Here are elastic constant C12, band gap and maximum zone-centre phonon frequency without LO shift for 11 crystals of space group P-6m2 that contain bromine. The calculations used PBEsol and were carried out in GPAW 26.7.0.

```
crystal     C12 (GPa)  band gap (eV)  max. phonon at Γ, no LO shift (cm⁻¹)
CsSn2AsBr2         23           0.00                                 157.5
KSnPBr2            29           0.00                                 339.5
Mg2BrCl3           37           2.85                                 346.7
KHfPBr2            59           0.47                                 324.4
RbSn2AsBr2         23           0.00                                 157.8
KSn2AsBr2          22           0.00                                 161.7
CsBa2AsBr2         18           1.05                                 158.2
NaSn2AsBr2         21           0.00                                 175.5
Tl3IBr2            16           1.55                                 109.0
In3Br2Cl           17           0.80                                 147.1
Tl3Br2Cl           18           1.64                                 143.8
```

The elastic constant C12 ranges from 16 GPa for Tl3IBr2 to 59 GPa for KHfPBr2. A higher elastic constant C12 tends to go with a higher maximum zone-centre phonon frequency without LO shift. CsSn2AsBr2 and NaSn2AsBr2 run against this tendency. The elastic constant C12 of CsSn2AsBr2 is higher, at 23 GPa against 21 GPa. Yet its maximum zone-centre phonon frequency without LO shift is lower, at 157.5 cm⁻¹ against 175.5 cm⁻¹. The mean elastic constant C12 is 37 GPa for the 3 crystals that contain potassium. For the remaining crystals it is 22 GPa.